### Crystals that contain sulfur: band gaps

This table contains calculated band gaps for 9 crystals that contain sulfur. Method: LDA. Program: Elk. Structures: relaxed with PBEsol prior to the calculations reported here. Mean atomic mass: obtained from the formula, not computed.

```
crystal        structure  band gap (eV)  mean atomic mass (u)
HfS              WC type          0.000                 105.3
Hf2CS           P6_3/mmc          0.000                 100.3
MgPb2S3            P-3m1          0.301                  89.1
Cd2SeS              R-3m          0.000                  84.0
Lu2SO2             P-3m1          2.864                  82.8
Cd4SeS3            P-43m          0.695                  78.1
Zn2SeS             P-4m2          1.445                  60.4
Li3NbTe2S2          Cmm2          1.707                  54.1
Na2S        antifluorite          2.310                  26.0
```

Crystals with a higher mean atomic mass tend to have a smaller band gap. An exception is Lu2SO2: its mean atomic mass is higher than that of Zn2SeS (82.8 u against 60.4 u), but its band gap is larger (2.864 eV against 1.445 eV). For Cd2SeS and Lu2SO2, the mean atomic mass is 84.0 u and 82.8 u respectively, nearly the same, whereas the band gap is 0.000 eV and 2.864 eV.